# Mean nearest-neighbour distance and elastic constant C12 of crystals with the Heusler structure from calculation

Collected here are the mean nearest-neighbour distance and elastic constant C12 of 15 crystals with the Heusler structure. None of the values is taken from experiment, since each was obtained in a SevenNet-l3i5 calculation with SevenNet 0.13.0.

```
crystal	mean nearest-neighbour distance (Å)	C12 (GPa)
Co2PtGe	2.55	274
Ni2OsSi	2.51	260
VNi2Si	2.47	221
AlFe2Mo	2.54	212
FeRu2Sn	2.68	211
CoCu2Ru	2.54	208
MnCo2Sb	2.61	169
AlNiCu2	2.50	159
CdFe2Ru	2.67	150
Ni2PdSn	2.64	146
AgPd2Sn	2.82	133
MnPd2Sb	2.80	121
Cu2AuSn	2.76	111
MnAg2Sn	2.90	101
LiAg2Bi	3.00	56
```

Crystals with a higher elastic constant C12 tend to have a smaller mean nearest-neighbour distance, although the trend is not strict. One pair that departs from this trend is Co2PtGe and AlNiCu2. Although the elastic constant C12 of Co2PtGe is higher (274 GPa compared with 159 GPa), its mean nearest-neighbour distance of 2.55 Å is larger than the 2.50 Å found for AlNiCu2. Within the table, LiAg2Bi has the largest mean nearest-neighbour distance, at 3.00 Å, while VNi2Si has the smallest, at 2.47 Å.